Values of work function and density of states near the Fermi level across films that contain silicon

Using VASP at the r2SCAN level, we calculated the work function and density of states near the Fermi level of 20 films that contain silicon. The table summarizes the results. The crystal structures were relaxed beforehand with PBE.

```
crystal         crystal structure                    film  work function (eV)  DOS within 0.2 eV of the Fermi level (states/eV per atom)
BaSi2(11-20)            CdI2 type                  10.2 Å               3.028                                                        0.3
Pt4SiGe(010)                 C2/m                   6.0 Å               5.015                                                        0.3
VSi2(0001)                 P6_422                   6.4 Å               4.079                                                        0.3
PdPtSi2(100)               Pmn2_1                   7.2 Å               4.867                                                        0.4
NiPdSi2(100)               Pmn2_1                   6.8 Å               4.682                                                        0.4
Pd2SiGe(010)               Pmc2_1                  18.8 Å               4.348                                                        0.4
PdRuSi4(11-20)               R-3m                   6.1 Å               4.716                                                        0.4
LaIrSi3(100)                 I4mm                   8.6 Å               4.078                                                        0.5
TiMoSi4(110)                 F222                   8.2 Å               4.286                                                        0.5
CoNiSiGe(010)              Pmc2_1                   5.9 Å               4.287                                                        0.5
WSiGe(010)                   Fmm2                  14.0 Å               4.386                                                        0.5
TaNiSi2(100)               Pmn2_1                   6.1 Å               4.502                                                        0.5
CoPtSiGe(100)                P2_1                   9.6 Å               4.723                                                        0.5
Ta2NbSi6(001)                C222                  19.8 Å               4.190                                                        0.5
Co2SiGe(100)                 C2/m                  11.6 Å               4.495                                                        0.6
Ti2SiGe3(100)                  C2                   6.5 Å               4.323                                                        0.6
TiMoSi2(100)                    –  8 Å, Ti at the surface               4.321                                                        0.7
NbSiAs(100)                P4/nmm                   5.3 Å               4.586                                                        0.7
LaSi(010)                    Pnma                  10.0 Å               2.914                                                        0.8
TiSi2(100)                   Cmcm                   3.5 Å               4.463                                                        1.0
```

The work function varies without a discernible dependence on the density of states near the Fermi level. The largest work function belongs to Pt4SiGe(010) (5.015 eV), the smallest to LaSi(010) (2.914 eV). The 3 crystals that contain platinum have a mean work function of 4.868 eV, the others one of 4.217 eV.